## Formation energy and mean nearest-neighbour distance for a set of crystals that contain scandium

This table summarises the formation energy and mean nearest-neighbour distance of 10 crystals that contain scandium. The values are not measured but were calculated with PET-OMAD-S in UPET.

```
crystal      structure  formation energy (eV/atom)  mean nearest-neighbour distance (Å)
Sc3GaB2N6           Cm                      -1.055                                1.757
Sc5AlN6          P-6m2                      -1.815                                2.100
Y2ScAlN4          P4mm                      -1.616                                2.124
Sc6AlGa3N10       Amm2                      -1.367                                2.145
Sc3AlN4           P2/m                      -1.836                                2.157
Y2Sc3InN6           Cm                      -1.595                                2.266
Sc3Ta3Al2N2       Amm2                      -0.891                                2.286
YScAl2As4         R-3m                      -0.813                                2.669
MgScTe2I          P2/m                      -0.867                                2.866
Sc2GeTe4          Cmme                      -0.812                                2.886
```

Crystals with a larger mean nearest-neighbour distance tend, on the whole, to have a higher formation energy as well. Sc3AlN4 departs from this tendency. Its mean nearest-neighbour distance is larger than that of Sc3GaB2N6 (2.157 Å against 1.757 Å), yet its formation energy is lower (-1.836 eV/atom against -1.055 eV/atom). Calculations such as these do not indicate whether all of the crystals can be made. Certain of them exist solely on paper.